Band gap, density of states near the Fermi level, mean nearest-neighbour distance and surface energy of films that contain magnesium

For 9 films that contain magnesium, band gap, density of states near the Fermi level, mean nearest-neighbour distance and surface energy were calculated with PBEsol in Quantum ESPRESSO 7.5 and are tabulated below.

\begin{tabular}{lrrrrrr}
\hline
crystal & crystal structure & film & band gap (eV) & DOS within 0.2 eV of the Fermi level (states/eV per atom) & mean nearest-neighbour distance (Å) & surface energy (J/m²) \\
\hline
La3Mg(111) & Cu3Au type & 5.8 Å & 0.000 & 1.5 & 3.333 & 0.8 \\
Li5Mg(11-20) & P-6m2 & 7.7 Å & 0.000 & 0.5 & 2.983 & 0.6 \\
YMgTl(10-10) & P-62m & 6.5 Å & 0.000 & 1.1 & 2.942 & 1.3 \\
Li4Mg(100) & C2/m & 6.8 Å & 0.000 & 0.6 & 2.883 & 0.6 \\
MgAu(110) & CsCl type & 13.8 Å & 0.000 & 0.3 & 2.790 & 1.0 \\
MgGaAu2(10-10) & P6\_3/mmc & 11.4 Å & 0.000 & 0.4 & 2.631 & 1.4 \\
MgCo3O4(100) & C2/m & 9.5 Å & 0.000 & 0.8 & 1.957 & 1.3 \\
MgAlB4(100) & Immm & 7.6 Å & 0.000 & 0.3 & 1.918 & 2.8 \\
Mg2MnB6(001) & C2/m & 12.3 Å & 0.000 & 0.3 & 1.900 & 2.0 \\
\hline
\end{tabular}

A larger mean nearest-neighbour distance tends to go with a lower surface energy. The trend does not hold for La3Mg(111) and Li4Mg(100): with a larger mean nearest-neighbour distance (3.333 Å against 2.883 Å), La3Mg(111) has a higher surface energy (0.8 J/m² against 0.6 J/m²). Among these crystals, La3Mg(111) shows the largest mean nearest-neighbour distance and Mg2MnB6(001) the smallest, with 3.333 Å and 1.900 Å.